Calculated distance to the site's neighbours, change in volume per atom and substitution energy for point defects in crystals that contain nitrogen

Here we collect 12 point defects in crystals that contain nitrogen. For each, the distance to the site's neighbours, change in volume per atom and substitution energy were calculated with MACE-MPA-0, using MACE.

| crystal | crystal structure | defect | mean distance to neighbours (Å) | change in volume (%) | substitution energy (eV) |
|---|---|---|---|---|---|
| GaAlN2 | Pmc2_1 | Si-doped, cell of 32 atoms | 1.7938 | -1.08 | -1.16 |
| Al2GaIn3N6 | Cm | O-doped, cell of 24 atoms | 1.8642 | 0.47 | -2.73 |
| Ge3N4 | P6_3/m | Ni-doped, cell of 42 atoms | 1.8911 | 0.72 | 3.62 |
| AlN | wurtzite | C-doped, cell of 36 atoms | 1.9140 | 0.38 | 3.54 |
| B2PN | R3m | Si-doped, cell of 28 atoms | 1.9367 | -0.40 | 1.48 |
| Ti3NbCN3 | R3m | Mo-doped, cell of 32 atoms | 2.1730 | 0.32 | 2.94 |
| ZrTi2N3 | P-3m1 | Hf-doped, cell of 24 atoms | 2.2289 | -0.32 | -0.30 |
| AlGa2N3 | P3m1 | S-doped, +4.5% biaxial strain in the (0001) plane, cell of 24 atoms | 2.2809 | 2.52 | 0.91 |
| Hf3TiN4 | Pm-3m | Nb-doped, cell of 32 atoms | 2.3201 | 0.56 | 1.46 |
| TiMoN2 | P3m1 | In-doped, cell of 32 atoms | 2.3260 | 2.04 | 3.53 |
| Sc2AlInN4 | C2/m | Pb-doped, cell of 32 atoms | 2.4137 | 3.52 | 7.00 |
| ScAlN2 | P3m1 | Se-doped, cell of 36 atoms | 2.4781 | 3.52 | 2.07 |

There is a general tendency for the distance to the site's neighbours to be larger in crystals whose change in volume per atom is larger. An exception appears with Ni-doped Ge3N4 and Hf-doped ZrTi2N3. The distance to the site's neighbours of Ni-doped Ge3N4 is smaller (1.8911 Å, against 2.2289 Å for Hf-doped ZrTi2N3), even though Ni-doped Ge3N4 has the larger change in volume per atom (0.72 %, against -0.32 %). The mean distance to the site's neighbours is 1.9796 Å among the 3 crystals that contain gallium and 2.1868 Å among the rest. Among these crystals, Se-doped ScAlN2 has the largest distance to the site's neighbours, at 2.4781 Å, and Si-doped GaAlN2 the smallest distance to the site's neighbours, at 1.7938 Å. The defects are neutral, and their energies refer to atoms exchanged with the pure elements.